Volume per atom, elastic constant C12, Debye temperature and elastic constant C44 of crystals that contain sulfur

The following table contains calculated volume per atom, elastic constant C12, Debye temperature and elastic constant C44 for 10 crystals that contain sulfur. The calculations used MACE-MPA-0 as implemented in MACE 0.3.16.

| crystal | volume per atom (Å³) | C12 (GPa) | elastic Debye temperature (K) | C44 (GPa) |
|---|---|---|---|---|
| FeCo2S4 (spinel) | 14.321 | 98.8 | 491.5 | 55.5 |
| InSnPS6 (R3) | 21.265 | 49.2 | 276.0 | 15.4 |
| Cd3HgSeS3 (P3m1) | 27.460 | 39.6 | 181.4 | 12.2 |
| Mg4HgSe2S3 (R3m) | 25.569 | 38.9 | 236.1 | 12.6 |
| MgSnS2 (P4/mmm) | 21.853 | 47.0 | 284.0 | 17.1 |
| Cd3HgTe2S2 (P3m1) | 31.579 | 31.2 | 162.4 | 11.7 |
| Cd4SnS5 (R-3m) | 21.634 | 49.8 | 262.0 | 29.9 |
| Cd2Hg2SeS3 (R3m) | 27.666 | 36.0 | 171.2 | 11.9 |
| VS (I4_1md) | 12.993 | 125.4 | 578.3 | 83.1 |
| Mg2AlAgS4 (I-42m) | 22.401 | 53.5 | 300.0 | 27.3 |

Crystals with a higher Debye temperature generally have a higher elastic constant C12 as well. MgSnS2 and Cd4SnS5 are one exception. MgSnS2 has the higher Debye temperature of the two, 284.0 K compared with 262.0 K, while its elastic constant C12, 47.0 GPa, is lower than that of Cd4SnS5, 49.8 GPa.